14 crystals that contain titanium. Columns: shear modulus, elastic constant C44 and formation energy. Values calculated with r2SCAN, run in the unnamed plane-wave code.

```json
[
  {"crystal": "TiCo2Si2", "structure": "I4/mmm", "shear modulus (GPa)": 103.3, "C44 (GPa)": 93.5, "formation energy (eV/atom)": -0.559},
  {"crystal": "Ti3AlGe", "structure": "Pm-3m", "shear modulus (GPa)": 42.9, "C44 (GPa)": 16.2, "formation energy (eV/atom)": 0.227},
  {"crystal": "TiAl2Rh", "structure": "P-6m2", "shear modulus (GPa)": 77.8, "C44 (GPa)": 103.2, "formation energy (eV/atom)": -0.554},
  {"crystal": "TiAlAg", "structure": "P3m1", "shear modulus (GPa)": 44.8, "C44 (GPa)": 33.0, "formation energy (eV/atom)": -0.040},
  {"crystal": "Zr2TiTaN4", "structure": "P4/mmm", "shear modulus (GPa)": 166.2, "C44 (GPa)": 133.6, "formation energy (eV/atom)": -1.668},
  {"crystal": "Zr2HfTiN4", "structure": "P4/mmm", "shear modulus (GPa)": 169.1, "C44 (GPa)": 134.6, "formation energy (eV/atom)": -1.890},
  {"crystal": "Zr2HfTiN4", "structure": "I-4m2", "shear modulus (GPa)": 167.0, "C44 (GPa)": 135.8, "formation energy (eV/atom)": -1.894},
  {"crystal": "Ba2TiPbO6", "structure": "P4/mmm", "shear modulus (GPa)": 91.5, "C44 (GPa)": 91.3, "formation energy (eV/atom)": -2.626},
  {"crystal": "Ti2N", "structure": "rutile", "shear modulus (GPa)": 121.8, "C44 (GPa)": 153.2, "formation energy (eV/atom)": -1.469},
  {"crystal": "Ti3AlC", "structure": "Pm-3m", "shear modulus (GPa)": 107.8, "C44 (GPa)": 94.7, "formation energy (eV/atom)": -0.699},
  {"crystal": "TiAl10W", "structure": "P312", "shear modulus (GPa)": 77.6, "C44 (GPa)": 90.0, "formation energy (eV/atom)": -0.195},
  {"crystal": "TiWN", "structure": "I4_1md", "shear modulus (GPa)": 135.1, "C44 (GPa)": 122.5, "formation energy (eV/atom)": -0.839},
  {"crystal": "Ti2Mo2CN", "structure": "I-4m2", "shear modulus (GPa)": 81.1, "C44 (GPa)": 76.1, "formation energy (eV/atom)": -0.660},
  {"crystal": "HfTi2C2N", "structure": "I4mm", "shear modulus (GPa)": 202.8, "C44 (GPa)": 201.3, "formation energy (eV/atom)": -1.337}
]
```

In most rows a higher shear modulus goes with a higher elastic constant C44. Counterexample: shear modulus of TiCo2Si2 is higher than that of TiAl2Rh (103.3 GPa, 77.8 GPa), yet the elastic constant C44 of TiCo2Si2 is lower (93.5 GPa, 103.2 GPa).